**Data brief on crystals that contain tellurium: minimum direct gap and effective electron mass**

I ran PBE calculations in Elk on 6 crystals that contain tellurium, and the table below collects their minimum direct gap and effective electron mass. Structures had been relaxed with PBEsol prior to these runs. The mean atomic mass is not a calculated result. It follows directly from the formula.

```
crystal      structure  minimum direct gap (eV)  mean atomic mass (u)  electron mass (mₑ)
Zn3Te2Se         I-4m2                      1.1                 88.39                0.09
ZnTe       zinc blende                      1.3                 96.49                0.09
Rb2Te     antifluorite                      2.2                 99.51                0.30
Li2Te     antifluorite                      3.3                 47.16                0.35
BeTe       zinc blende                      3.6                 68.31                0.36
K2Te      antifluorite                      2.4                 68.60                0.30
```

On the whole, the effective electron mass follows the minimum direct gap: a larger minimum direct gap mostly comes with a larger effective electron mass.